**Crystals that contain sulfur compared by effective electron mass and band gap**

Using VASP with r2SCAN+rVV10, we calculated the effective electron mass and band gap of 7 crystals that contain sulfur. Here are the numbers. The crystal structures used here had been relaxed beforehand with r2SCAN+D3(BJ).

| crystal | electron mass (mₑ) | band gap (eV) |
|---|---|---|
| Mo2Se3S (P-3m1) | 0.6 | 0.654 |
| Hf4TiSnS12 (P-1) | 0.7 | 0.580 |
| Sn3Se5S (Cm) | 0.3 | 1.013 |
| Mo4Se7S (Cm) | 0.6 | 0.947 |
| Hf2Sn2Se5S3 (Cm) | 0.7 | 0.964 |
| HfSn2Se4S2 (Cm) | 1.0 | 0.607 |
| Sn3Se5S (P31m) | 0.3 | 1.020 |

The largest band gap in the table belongs to Sn3Se5S (P31m) (1.020 eV), and the smallest to Hf4TiSnS12 (0.580 eV). The effective electron mass and the band gap mostly move in opposite directions here. A crystal with a larger effective electron mass usually has a smaller band gap. The trend does not hold for Hf2Sn2Se5S3 and Mo2Se3S. The effective electron mass is 0.7 mₑ for Hf2Sn2Se5S3 and 0.6 mₑ for Mo2Se3S, while the band gap is 0.964 eV for Hf2Sn2Se5S3, which is larger than the 0.654 eV of Mo2Se3S. The mean band gap is 0.717 eV for the group of 3 crystals that contain hafnium, against 0.908 eV outside that group.